Table of minimum direct gap and mean nearest-neighbour distance for crystals of four elements

This file holds minimum direct gap and mean nearest-neighbour distance for 14 crystals of four elements. The values come from r2SCAN calculations run in VASP. Unlike the other values, the mean atomic mass does not come from the calculations. It is fixed by the formula.

| crystal | structure | mean atomic mass (u) | minimum direct gap (eV) | mean nearest-neighbour distance (Å) |
|---|---|---|---|---|
| CsCdN3O6 | R3 | 35 | 2.766 | 1.532 |
| VIn2PO8 | Amm2 | 37 | 3.685 | 1.700 |
| Sr2MgSi2O7 | P-42_1m | 31 | 5.523 | 1.806 |
| CaLi2SiO4 | I-42m | 18 | 6.749 | 1.813 |
| K2HBrO | P2_1/m | 35 | 4.278 | 2.053 |
| KAs4IO6 | P6/mmm | 47 | 3.498 | 2.077 |
| Ba3Ti2SnO9 | Amm2 | 51 | 3.228 | 2.110 |
| Sc2AlGaN4 | P2/m | 30 | 1.514 | 2.131 |
| ZrHfPb2O6 | Pmm2 | 78 | 2.955 | 2.135 |
| MgScGaC2 | P-4m2 | 33 | 0.599 | 2.254 |
| LuScAl2S6 | P2_1/c | 47 | 1.469 | 2.358 |
| RbYSeO | Pmm2 | 67 | 1.198 | 2.482 |
| ScAgTeS | Pmm2 | 78 | 0.605 | 2.577 |
| In4TeSe2S | Cm | 97 | 0.695 | 2.768 |

As a rule of thumb, a larger minimum direct gap comes with a smaller mean nearest-neighbour distance in this table. Some crystals do not follow it. Compare K2HBrO and CsCdN3O6. K2HBrO has the larger minimum direct gap, 4.278 eV against 2.766 eV. But its mean nearest-neighbour distance is larger, 2.053 Å against 1.532 Å. CaLi2SiO4 has the largest minimum direct gap in the table, 6.749 eV. MgScGaC2 has the smallest minimum direct gap, 0.599 eV.

Not all of these crystals may be possible to make. Calculations of this kind do not show this. Some exist only on paper.